# The distance to the site's neighbours and change in volume per atom of nickel-doped crystals

For 14 nickel-doped crystals I calculated the distance to the site's neighbours and change in volume per atom with r2SCAN, running the calculations in VASP. The results are in the table that follows.

```
crystal    crystal structure                      defect  mean distance to neighbours (Å)  change in volume (%)
C                    diamond  Ni-doped, cell of 54 atoms                             1.76                  2.77
SiC                   P6_3mc  Ni-doped, cell of 32 atoms                             1.96                  0.47
AlCo               CsCl type  Ni-doped, cell of 32 atoms                             2.46                  0.32
HfN                rock salt  Ni-doped, cell of 32 atoms                             2.28                  0.04
AlIr               CsCl type  Ni-doped, cell of 32 atoms                             2.54                 −0.61
Ga2Cu                 P4/mmm  Ni-doped, cell of 24 atoms                             2.62                 −0.82
Ba2HfTiO6               Amm2  Ni-doped, cell of 40 atoms                             1.88                 −0.87
Si                      Cmcm  Ni-doped, cell of 36 atoms                             2.27                 −1.00
YPtBi           half-Heusler  Ni-doped, cell of 24 atoms                             2.84                 −1.19
RuB2                    Pmmn  Ni-doped, cell of 24 atoms                             2.13                 −1.20
ScPtSb          half-Heusler  Ni-doped, cell of 24 atoms                             2.68                 −1.40
Hg2Pt                 P4/mmm  Ni-doped, cell of 24 atoms                             2.78                 −1.42
MnAl12                  Im-3  Ni-doped, cell of 26 atoms                             2.68                 −1.81
Li2InAg                F-43m  Ni-doped, cell of 32 atoms                             2.69                 −2.04
```

On the whole, the distance to the site's neighbours is smaller where the change in volume per atom is larger, though not in every case. Compare Ni-doped AlCo with Ni-doped Ba2HfTiO6. Although Ni-doped AlCo has the larger change in volume per atom, 0.32 % against −0.87 %, its distance to the site's neighbours of 2.46 Å is larger than that of Ni-doped Ba2HfTiO6, 1.88 Å. The 3 crystals that contain platinum have a mean distance to the site's neighbours of 2.77 Å, the others one of 2.30 Å.